The numbers below are calculated, not measured: substitution energy, change in volume per atom and distance to the site's neighbours for 15 point defects in crystals that contain germanium, obtained with PET-OMat-S in UPET 0.3.1.

```
crystal      crystal structure                                                                defect  substitution energy (eV)  change in volume (%)  mean distance to neighbours (Å)
Si5Ge3                    P3m1                                            Ga-doped, cell of 32 atoms                      0.29                  0.55                             2.43
Mn2CoGe                  F-43m                                            Mo-doped, cell of 32 atoms                      0.68                  1.37                             2.52
Si3GeO8                   P2/m                                            Al-doped, cell of 48 atoms                      0.40                  1.19                             1.89
SiGe3                      R3m                                            As-doped, cell of 28 atoms                      0.17                  1.06                             2.54
Si4Ge                      R3m                                            As-doped, cell of 30 atoms                      0.29                 −0.10                             2.44
Mn2IrGe                  F-43m                                            Sn-doped, cell of 32 atoms                      0.80                  1.64                             2.66
Co3PdSi3Ge                  R3                                            Sb-doped, cell of 32 atoms                      1.40                  2.09                             2.74
SiGe7                     Cmm2     Al-doped, −1% biaxial strain in the (110) plane, cell of 32 atoms                      0.28                  0.18                             2.45
Si3GeC2                   P3m1                                            Bi-doped, cell of 24 atoms                      2.44                  3.93                             2.33
Si6Ge5C                     Cm                                            Al-doped, cell of 36 atoms                      0.24                  0.81                             2.43
Si3Ge                     P3m1  As-doped, −1.5% biaxial strain in the (0001) plane, cell of 36 atoms                      0.18                 −0.06                             2.43
Si4GeSnC4                 P3m1                                             P-doped, cell of 30 atoms                      0.81                  4.25                             2.26
Pt2SiGe                 P2_1/m                                            As-doped, cell of 32 atoms                      0.94                  0.95                             2.73
Ge2Sn4Te5Se               P3m1                                            In-doped, cell of 36 atoms                     −0.04                 −0.61                             3.24
Ge3N4                   P6_3/m                                            In-doped, cell of 28 atoms                      2.35                  3.43                             2.06
```

The change in volume per atom ranges from −0.61 % for In-doped Ge2Sn4Te5Se up to 4.25 % for P-doped Si4GeSnC4. Looking down the columns, crystals with a higher substitution energy usually also show a larger change in volume per atom. For As-doped Si4Ge and As-doped SiGe3, the substitution energy is 0.29 eV and 0.17 eV, and the change in volume per atom is −0.10 % and 1.06 %. Here the crystal with the higher substitution energy has the smaller change in volume per atom, against the tendency. Another exception: As-doped Pt2SiGe has a higher substitution energy than Mo-doped Mn2CoGe (0.94 eV against 0.68 eV), but its change in volume per atom is smaller, 0.95 % compared with 1.37 %. Splitting the table helps here: 3 crystals contain carbon, with a mean change in volume per atom of 3.00 %, while the others average 0.97 %. With a substitution energy of 0.80 eV for Sn-doped Mn2IrGe and 0.81 eV for P-doped Si4GeSnC4, the two are close in that respect, yet the change in volume per atom is quite different (1.64 % versus 4.25 %).

For clarity: the defects carry no charge, and the energies assume atoms are exchanged with the pure elements.